# Mean nearest-neighbour distance and density across a set of crystals of space group Imm2

Tblite was used with GFN1-xTB to calculate mean nearest-neighbour distance and density. The calculations cover 11 crystals of space group Imm2. The table below gives the results. Mean atomic masses are taken from the chemical formulas. They are not outputs of the calculations.

| crystal | mean atomic mass (u) | mean nearest-neighbour distance (Å) | density (g/cm³) |
|---|---|---|---|
| Mo3SnSe8 | 87 | 2.5648 | 7.062 |
| NbWMo2Se8 | 92 | 2.5424 | 8.048 |
| Ge7Sn3 | 86 | 2.4944 | 5.420 |
| AlIn4P5 | 64 | 2.4928 | 4.205 |
| Si2Ge3Sn | 65 | 2.4777 | 4.419 |
| Si5Ge7Sn2 | 63 | 2.4663 | 4.316 |
| Al3GaInAs5 | 64 | 2.4388 | 4.641 |
| AlGa2P3 | 43 | 2.4055 | 3.248 |
| Si8GeC | 31 | 2.3076 | 2.624 |
| HfTi7N4 | 47 | 2.0226 | 6.289 |
| B5SbP4 | 30 | 1.9935 | 3.905 |

Sorting by mean atomic mass gives a rough picture of the mean nearest-neighbour distance. Crystals with a higher mean atomic mass mostly also have a larger mean nearest-neighbour distance. NbWMo2Se8 and Mo3SnSe8 are an example of an exception. Although the mean atomic mass of NbWMo2Se8 is higher, at 92 u against 87 u, its mean nearest-neighbour distance is smaller, at 2.5424 Å against 2.5648 Å.